This entry collects mean nearest-neighbour distance, Fermi velocity and formation energy for 11 crystals of two elements. The values come from PBE calculations carried out in VASP. The mean atomic mass is not a calculated result but follows directly from the formula.

```
crystal               mean atomic mass (u)  mean nearest-neighbour distance (Å)  mean Fermi velocity (×10⁵ m/s)  formation energy (eV/atom)
NaIn (CsCl type)                     68.91                                 3.29                          10.557                     -0.0709
GaSb (WC type)                       95.74                                 3.18                          11.000                      0.1459
Ge2Sn (P6/mmm)                       87.99                                 2.95                          12.646                      0.2491
FeAg3 (Cu3Au type)                   94.86                                 2.87                           2.348                      0.3660
In2Pt (antifluorite)                141.57                                 2.80                          10.890                     -0.4731
LiZn (P4/mmm)                        36.16                                 2.69                          10.589                     -0.1555
PtRu2 (CdI2 type)                   132.41                                 2.64                           5.107                      0.0223
Cu2Ir (I4/mmm)                      106.44                                 2.60                           3.727                      0.1409
Ni2Mo (I4/mmm)                       71.11                                 2.53                           1.812                     -0.0094
NiSi (zinc blende)                   43.39                                 2.23                           8.321                      0.2328
CsO2 (I4/mmm)                        54.97                                 1.90                           0.838                     -0.8192
```

- The highest Fermi velocity here belongs to Ge2Sn (12.646 ×10⁵ m/s), and the lowest to CsO2 (0.838 ×10⁵ m/s).
- On the whole, the mean nearest-neighbour distance tends to be larger where the Fermi velocity is higher.
- NiSi and FeAg3 run against this trend. The Fermi velocity of NiSi is higher (8.321 ×10⁵ m/s versus 2.348 ×10⁵ m/s), while its mean nearest-neighbour distance is smaller (2.23 Å versus 2.87 Å).